The table below lists the Debye temperature and lattice parameter a of 7 crystals of space group Pm-3n, all calculated with PBE in the unnamed plane-wave code.

```
crystal,elastic Debye temperature (K),a (Å)
Nb3Sb,381,5.295
Mo3Ge,465,4.957
Nb3Bi,311,5.373
Nb3Si,425,5.112
Cr3Si,708,4.513
Hf3Ge,230,5.446
Mo3Si,517,4.906
```

The Debye temperature runs from 230 K for Hf3Ge up to 708 K for Cr3Si. Sorted by lattice parameter a, the crystals stand in exactly the reverse order of the one by Debye temperature, with no exceptions. 3 of the crystals contain silicon. Their Debye temperature averages 550 K, while the others come to 347 K.